I calculated the density of states near the Fermi level, distance to the site's neighbours and change in volume per atom of 18 point defects in crystals that contain molybdenum with PBE in Quantum ESPRESSO and list the results in the table below.

| crystal | crystal structure | defect | DOS within 0.4 eV of the Fermi level (states/eV per atom) | mean distance to neighbours (Å) | change in volume (%) |
|---|---|---|---|---|---|
| MoP | WC type | Sb-doped, +2% biaxial strain in the (0001) plane, cell of 36 atoms | 0.45 | 2.6278 | 1.1 |
| CrMoB4 | R-3m | 12.5% P | 0.47 | 1.9266 | 9.7 |
| CoRu2Mo | P4/mmm | 25% Ti | 0.99 | 2.6768 | -0.1 |
| TiMo3CN3 | P3m1 | 16.7% B | 0.48 | 2.3489 | 2.6 |
| NbMoCN | P6_3mc | B-doped, cell of 32 atoms | 0.31 | 2.2473 | 0.7 |
| MoN | P6_3/mmc | 25% O | 0.59 | 2.3019 | 1.8 |
| Ba2FeMoO6 | Fm-3m | Ta-doped, cell of 40 atoms | 0.19 | 2.0128 | 0.6 |
| W3Mo | Cmmm | 16.7% Zr | 0.59 | 2.8543 | 3.4 |
| Au3Pt3Mo2 | P4mm | 16.7% Zn | 1.46 | 2.8483 | -1.1 |
| Ru5Mo3 | Pmm2 | W-doped, +3% biaxial strain in the (001) plane, cell of 32 atoms | 1.01 | 2.8013 | 0.0 |
| NbW2Mo3C6 | P3m1 | 5.56% B | 0.34 | 2.2521 | 0.5 |
| Al4RuMo | Cmmm | Pb-doped, cell of 36 atoms | 0.79 | 2.9672 | 2.1 |
| GaMo3 | Pm-3n | Al-doped, cell of 32 atoms | 0.46 | 2.7706 | 0.0 |
| TiNb2Mo5 | Cm | 20% Ta, −2.4% biaxial strain in the (001) plane | 0.80 | 2.9474 | 1.6 |
| TaMo5 | Cmmm | 10% Pb | 0.65 | 2.8381 | 3.8 |
| Mo3PC2 | R32 | Te-doped, cell of 24 atoms | 0.39 | 2.5708 | 7.0 |
| Mo | bcc | 12.5% W | 0.65 | 2.7402 | 0.3 |
| TaMoN2 | P-3m1 | 25% C | 0.33 | 2.2111 | 1.5 |

- Au3Pt3Mo2 with 16.7% Zn shows the highest density of states near the Fermi level in the table, 1.46 states/eV per atom, while Ta-doped Ba2FeMoO6 shows the lowest, 0.19 states/eV per atom.
- I observe a tendency for the density of states near the Fermi level to increase along with the distance to the site's neighbours, with some exceptions.
- Compare W3Mo with 16.7% Zr and CoRu2Mo with 25% Ti. The distance to the site's neighbours of W3Mo with 16.7% Zr is larger (2.8543 Å against 2.6768 Å), but its density of states near the Fermi level is lower (0.59 states/eV per atom against 0.99 states/eV per atom), contrary to the tendency.
- I find a similar distance to the site's neighbours for W-doped Ru5Mo3 and Al-doped GaMo3, 2.8013 Å against 2.7706 Å, while the density of states near the Fermi level separates them clearly, 1.01 states/eV per atom against 0.46 states/eV per atom.